**Calculated interlayer binding energy, mean nearest-neighbour distance and layer spacing of sheets that contain indium**

This table lists 7 sheets that contain indium together with their interlayer binding energy, mean nearest-neighbour distance and layer spacing, each computed with PET-MAD-S 1.6+D3(BJ) as implemented in UPET.

```
crystal                           form  binding energy of the two layers (J/m²)  mean nearest-neighbour distance (Å)  layer spacing (Å)
InTe           turned 180°, Te over Te                                   0.1641                                 2.81             9.7163
GaInSe2           parallel, Se over Se                                   0.1679                                 2.56             8.9222
GaInTe2           parallel, Te over Ga                                   0.2662                                 2.68             8.6929
In2SeS   turned 180°, Se over a hollow                                   0.2860                                 2.58             8.1908
InSe              parallel, Se over In                                   0.2948                                 2.64             8.4132
GaInSeS         turned 180°, S over Ga                                   0.2995                                 2.49             8.0906
GaInS2          turned 180°, S over Ga                                   0.3062                                 2.43             7.9724
```

On the whole, the data show an inverse tendency, with a lower interlayer binding energy mostly found alongside a larger layer spacing. One exception is InSe relative to In2SeS. The layer spacing is 8.4132 Å for InSe and 8.1908 Å for In2SeS, but the interlayer binding energy of InSe, 0.2948 J/m², is higher than the 0.2860 J/m² of In2SeS.

Among the 3 crystals that contain sulfur, the mean interlayer binding energy is 0.2972 J/m². The remaining crystals have a mean of 0.2233 J/m². GaInS2 shows the highest interlayer binding energy of the set (0.3062 J/m²). At the other end lies InTe, with 0.1641 J/m².